### Table of minimum direct gap and ionisation energy for films with (11-20) faces

For 7 films with (11-20) faces, the table gives the minimum direct gap and ionisation energy as calculated with r2SCAN in the unnamed plane-wave code. The crystal structures used here are relaxed beforehand with PBE.

| crystal | crystal structure | film | minimum direct gap (eV) | ionisation energy (eV) |
|---|---|---|---|---|
| AlAgTe2(11-20) | R-3m | 8.2 Å | 2.6 | 5.792 |
| Ga2SbAs(11-20) | R3m | 4.2 Å | 1.8 | 5.265 |
| Ga2AsN(11-20) | R3m | 5.4 Å | 0.9 | 5.153 |
| GaInAs2(11-20) | R3m | 10.6 Å | 1.0 | 5.136 |
| AlGaPN(11-20) | R3m | 8.7 Å | 0.6 | 4.824 |
| CaTiTeO2(11-20) | P3m1 | 5.5 Å | 1.1 | 4.514 |
| ScInN2(11-20) | R-3m | 6.5 Å | 0.3 | 4.421 |

AlAgTe2(11-20) shows the highest ionisation energy in the table, at 5.792 eV, while ScInN2(11-20) has the lowest, at 4.421 eV. The table shows a tendency for ionisation energy and minimum direct gap to rise together. The tendency does not hold for Ga2AsN(11-20) and CaTiTeO2(11-20). With 5.153 eV against 4.514 eV, Ga2AsN(11-20) has the higher ionisation energy, yet its minimum direct gap (0.9 eV) is smaller than that of CaTiTeO2(11-20) (1.1 eV).